**Density of states near the Fermi level and surface energy of films with (100) faces**

Here we have 9 films with (100) faces, and the table gives their density of states near the Fermi level and surface energy as we calculate them with r2SCAN in VASP.

```
crystal        crystal structure    film  DOS within 0.2 eV of the Fermi level (states/eV per atom)  surface energy (J/m²)
Ti3MoN2(100)                Imm2   4.1 Å                                                      0.794                  1.865
CoNiSi4(100)                Pmmn   3.8 Å                                                      0.385                  1.665
TaMoO4(100)                 Cmmm  13.9 Å                                                      0.460                  0.928
AgAu3(100)                I4/mmm   4.1 Å                                                      0.292                  1.079
Zr2TaGe2(100)             P4/mbm  10.4 Å                                                      0.750                  2.449
CrAl(100)                 P4/nmm  11.9 Å                                                      0.612                  2.672
ZrNi2Si2(100)             I4/mmm  11.2 Å                                                      0.707                  2.421
Nb8Au(100)                I4/mmm  14.5 Å                                                      1.060                  2.898
Rh2Ru5(100)                 C2/m  13.2 Å                                                      1.159                  2.854
```

The density of states near the Fermi level runs from 0.292 states/eV per atom for AgAu3(100) up to 1.159 states/eV per atom for Rh2Ru5(100). If we compare any two crystals, the one with the higher surface energy most often has the higher density of states near the Fermi level as well. Take CrAl(100) and Ti3MoN2(100). The surface energy of CrAl(100) is higher, 2.672 J/m² against 1.865 J/m², but its density of states near the Fermi level, 0.612 states/eV per atom, is lower than that of Ti3MoN2(100), 0.794 states/eV per atom.